The following values of maximum zone-centre phonon frequency without LO shift and longitudinal speed of sound were computed for 8 crystals of two elements. All calculations were performed with SevenNet-l3i5 in SevenNet.

| crystal | max. phonon at Γ, no LO shift (cm⁻¹) | longitudinal speed of sound (km/s) |
|---|---|---|
| ZnO (P6_3mc) | 527.85 | 5.86 |
| Nb8C5 (R-3m) | 601.89 | 6.33 |
| CoRh (WC type) | 314.58 | 5.14 |
| Fe7Cu (Fm-3m) | 275.45 | 4.35 |
| TiN (rock salt) | 485.59 | 9.44 |
| Al2Mo (Cmmm) | 366.18 | 6.00 |
| Si7Ge3 (Cm) | 449.55 | 6.62 |
| CoCu (R-3m) | 294.76 | 5.76 |

Crystals with a higher longitudinal speed of sound are generally found to have a higher maximum zone-centre phonon frequency without LO shift as well, although the trend is not followed in every case. Exceptions do occur. For TiN, a longitudinal speed of sound of 9.44 km/s is found together with a maximum zone-centre phonon frequency without LO shift of 485.59 cm⁻¹, and for Nb8C5, a longitudinal speed of sound of 6.33 km/s together with a maximum zone-centre phonon frequency without LO shift of 601.89 cm⁻¹. Thus TiN has the higher longitudinal speed of sound, but its maximum zone-centre phonon frequency without LO shift is lower.

Likewise, the tendency is not followed by Si7Ge3 and ZnO. For Si7Ge3, a longitudinal speed of sound of 6.62 km/s is found, against 5.86 km/s for ZnO, while the maximum zone-centre phonon frequency without LO shift of Si7Ge3 (449.55 cm⁻¹) is lower than that of ZnO (527.85 cm⁻¹). The highest maximum zone-centre phonon frequency without LO shift in the table is found for Nb8C5, at 601.89 cm⁻¹, and the lowest maximum zone-centre phonon frequency without LO shift for Fe7Cu, at 275.45 cm⁻¹. The crystals ZnO and CoCu have nearly the same longitudinal speed of sound (5.86 km/s and 5.76 km/s), yet their values of maximum zone-centre phonon frequency without LO shift differ clearly: 527.85 cm⁻¹ against 294.76 cm⁻¹.